### Notes on effective electron mass, static permittivity and lattice parameter a in crystals of space group P2 that contain oxygen

Table of effective electron mass, static permittivity and lattice parameter a, calculated with r2SCAN in the unnamed code, covering 6 crystals of space group P2 that contain oxygen.

| crystal | electron mass (mₑ) | static relative permittivity | a (Å) |
|---|---|---|---|
| Sc2TaNbO8 | 2.1 | 23.67 | 4.81 |
| TaNbIn2O8 | 1.3 | 18.32 | 4.85 |
| LuTa2InO8 | 1.9 | 17.91 | 4.93 |
| SnSiO4 | 0.5 | 6.84 | 5.73 |
| Zr2Si3GeO12 | 1.0 | 6.07 | 5.59 |
| SiGeO4 | 0.5 | 5.18 | 5.53 |

Of all entries, SnSiO4 shows the largest lattice parameter a (5.73 Å) and Sc2TaNbO8 the smallest (4.81 Å). In crystals whose lattice parameter a is larger, the effective electron mass is mostly smaller. Compare LuTa2InO8 with TaNbIn2O8: LuTa2InO8 has the larger lattice parameter a (4.93 Å against 4.85 Å) but the larger effective electron mass (1.9 mₑ against 1.3 mₑ). Taking only the 3 crystals that contain tantalum gives a mean lattice parameter a of 4.86 Å. All other entries give 5.62 Å.